The Poisson's ratio, density of states near the Fermi level and mean nearest-neighbour distance of crystals that contain hydrogen

This table collects calculated values of Poisson's ratio, density of states near the Fermi level and mean nearest-neighbour distance for 11 crystals that contain hydrogen. The calculations used PBEsol as implemented in Quantum ESPRESSO 7.5.

| crystal | Poisson's ratio | DOS within 0.2 eV of the Fermi level (states/eV per atom) | mean nearest-neighbour distance (Å) |
|---|---|---|---|
| TiH2 (I4/mmm) | 0.42 | 0.38 | 1.90 |
| ZrH2 (I4/mmm) | 0.40 | 0.19 | 2.06 |
| HfH2 (I4/mmm) | 0.38 | 0.17 | 2.03 |
| CaScSiH (P-6m2) | 0.31 | 0.14 | 2.36 |
| CaScGeH (P-6m2) | 0.30 | 0.13 | 2.36 |
| Pb2HN (R-3m) | 0.29 | 0.24 | 2.54 |
| CoH (rock salt) | 0.27 | 0.60 | 1.82 |
| CsCdH3 (cubic perovskite) | 0.23 | 0.08 | 2.29 |
| SrIn2H2 (P-3m1) | 0.21 | 0.06 | 2.06 |
| SrAl2H2 (P-3m1) | 0.15 | 0.06 | 1.91 |
| SrGa2H2 (P-3m1) | 0.14 | 0.05 | 1.87 |

Of all crystals in the table, TiH2 has the highest Poisson's ratio, at 0.42. The lowest Poisson's ratio belongs to SrGa2H2, at 0.14. Crystals with a higher density of states near the Fermi level tend to have a higher Poisson's ratio as well. Compare CoH with HfH2. The density of states near the Fermi level is 0.60 states/eV per atom for CoH and 0.17 states/eV per atom for HfH2. The Poisson's ratio, however, is 0.27 for CoH and 0.38 for HfH2, so it is lower for CoH.